# Calculated net spin moment per atom and formation energy of crystals of space group Imm2 that contain molybdenum

Listed below are 6 crystals of space group Imm2 that contain molybdenum together with their net spin moment per atom and formation energy, as calculated with PBE in VASP.

| crystal | net moment per atom (μB) | formation energy (eV/atom) |
|---|---|---|
| Zr2InMo2Te8 | 0.04 | -0.48 |
| TiTa2MoO8 | 0.26 | -2.57 |
| YFe11Mo | 1.60 | -0.02 |
| ZrNi11Mo | 0.00 | -0.13 |
| YNi11Mo | 0.00 | -0.14 |
| HfTiMoO6 | 0.22 | -2.63 |

Knowing the formation energy of a crystal here tells us little about its net spin moment per atom, since the two do not appear to be related in any clear way.